**Zirconium-doped crystals: density of states near the Fermi level and substitution energy**

The table below lists 15 zirconium-doped crystals with their density of states near the Fermi level and substitution energy, all of them calculated with PBEsol in Quantum ESPRESSO.

| crystal | crystal structure | defect | DOS within 0.4 eV of the Fermi level (states/eV per atom) | substitution energy (eV) |
|---|---|---|---|---|
| TiSi2 | Fddd | Zr-doped, cell of 36 atoms | 0.36 | 0.317 |
| HfTi2CN2 | P3m1 | Zr-doped, cell of 24 atoms | 0.35 | 0.191 |
| Hf2Au | I4/mmm | Zr-doped, −0.75% biaxial strain in the (001) plane, cell of 27 atoms | 0.49 | 0.043 |
| TaVC2 | R-3m | Zr-doped, cell of 28 atoms | 0.42 | -0.260 |
| TiVSi4 | Amm2 | Zr-doped, cell of 36 atoms | 0.49 | 0.144 |
| Hf | hcp | Zr-doped, cell of 36 atoms | 0.89 | -0.003 |
| TaNbRu2 | P4/mmm | Zr-doped, cell of 32 atoms | 0.86 | -0.238 |
| TaWMoN3 | P3m1 | Zr-doped, cell of 24 atoms | 0.38 | -3.454 |
| Hf2CN | R-3m | Zr-doped, −0.5% biaxial strain in the (0001) plane, cell of 32 atoms | 0.24 | 0.094 |
| TiTa3C4 | P4/mmm | Zr-doped, cell of 32 atoms | 0.30 | 0.275 |
| Hf3TiN4 | Pm-3m | Zr-doped, cell of 32 atoms | 0.33 | -0.202 |
| SrPd5 | P6/mmm | Zr-doped, cell of 36 atoms | 0.83 | 0.243 |
| HfTiN | Cmmm | Zr-doped, cell of 24 atoms | 0.48 | 0.032 |
| NbC | rock salt | Zr-doped, cell of 32 atoms | 0.36 | -0.530 |
| Hf2TiN3 | I4/mmm | Zr-doped, cell of 30 atoms | 0.35 | 0.061 |

Knowing the density of states near the Fermi level of a crystal here doesn't tell you much about its substitution energy, since the two aren't related in any obvious way. The mean substitution energy is -0.919 eV for the 4 crystals that contain tantalum and 0.035 eV for all the rest.